### Crystals of space group Cmmm that contain ruthenium, lattice parameter a, formation energy and density of states near the Fermi level

The table below lists 6 crystals of space group Cmmm that contain ruthenium with their lattice parameter a, formation energy and density of states near the Fermi level. All values were calculated with HSE06 in the unnamed code.

| crystal | a (Å) | formation energy (eV/atom) | DOS within 0.2 eV of the Fermi level (states/eV per atom) |
|---|---|---|---|
| IrRuO4 | 6.2881 | -0.88 | 0.3 |
| Al7Ru | 5.4926 | -0.21 | 0.4 |
| Ta2CuRu | 5.5925 | -0.14 | 0.5 |
| CuRuMo2 | 5.3367 | 0.21 | 0.5 |
| Nb2CuRu | 5.5388 | -0.10 | 0.5 |
| V5Ru | 4.2844 | -0.30 | 0.7 |

The largest lattice parameter a in the table belongs to IrRuO4, with 6.2881 Å, and the smallest to V5Ru, with 4.2844 Å. In most cases, the crystal with the larger lattice parameter a has the lower density of states near the Fermi level. This does not hold for Ta2CuRu and Al7Ru. The lattice parameter a of Ta2CuRu is larger (5.5925 Å against 5.4926 Å), but its density of states near the Fermi level of 0.5 states/eV per atom is higher than the 0.4 states/eV per atom of Al7Ru.